### Computed change in volume per atom and distance to the site's neighbours of selected point defects in crystals that contain aluminium

Using PET-OMat-S in UPET, I worked out the change in volume per atom and distance to the site's neighbours for 6 point defects in crystals that contain aluminium, and these calculated values make up the table below.

```
crystal	crystal structure	defect	change in volume (%)	mean distance to neighbours (Å)
AlAs	zinc blende	12.5% Sn	3.58	2.67
Sc2Al	P6_3/mmc	25% In	2.39	3.14
MgAl2O4	Cmcm	Ni-doped, cell of 70 atoms	0.97	2.06
InAlN2	P3m1	5.56% C	0.80	2.06
GaAlN2	R-3m	6.25% Ge	0.11	2.06
ScAlO3	R3c	Ti-doped, cell of 40 atoms	-0.55	2.04
```

There is a general tendency for the change in volume per atom to be larger where the distance to the site's neighbours is larger. One exception concerns Sc2Al with 25% In and AlAs with 12.5% Sn. The distance to the site's neighbours is larger for Sc2Al with 25% In (3.14 Å) than for AlAs with 12.5% Sn (2.67 Å), while the change in volume per atom of Sc2Al with 25% In, at 2.39 %, is smaller than that of AlAs with 12.5% Sn, at 3.58 %. The change in volume per atom is largest for AlAs with 12.5% Sn, at 3.58 %, and smallest for Ti-doped ScAlO3, at −0.55 %.